Band gap, mean nearest-neighbour distance and density of crystals of space group R-3m

We ran r2SCAN+D4 calculations in VASP on 13 crystals of space group R-3m, and what you see in the table are the resulting band gap, mean nearest-neighbour distance and density.

| crystal | band gap (eV) | mean nearest-neighbour distance (Å) | density (g/cm³) |
|---|---|---|---|
| GaP | 1.0 | 2.28 | 4.2 |
| Al2AsP | 0.0 | 2.54 | 3.9 |
| ZnTe | 1.2 | 2.65 | 5.7 |
| Sb2S3 | 0.6 | 2.70 | 4.6 |
| Bi2S3 | 1.0 | 2.78 | 6.5 |
| MgTe | 2.6 | 2.78 | 3.8 |
| NaInSe2 | 1.5 | 2.82 | 5.2 |
| MgAg | 0.0 | 2.89 | 6.0 |
| Bi2Se3 | 0.7 | 2.90 | 7.4 |
| MgI2 | 3.9 | 2.92 | 4.4 |
| In2Te3 | 0.0 | 2.94 | 6.5 |
| Bi2Te3 | 0.7 | 3.10 | 7.5 |
| BiTe | 0.0 | 3.22 | 8.5 |

There's a tendency here. Where the mean nearest-neighbour distance is larger, the density is usually higher as well. Against the trend, MgI2 has a larger mean nearest-neighbour distance than Bi2S3, 2.92 Å against 2.78 Å, and a density that is lower, 4.4 g/cm³ against 6.5 g/cm³. Compare MgI2 and In2Te3. Their mean nearest-neighbour distance is nearly the same, 2.92 Å and 2.94 Å, but their density differs clearly, 4.4 g/cm³ against 6.5 g/cm³.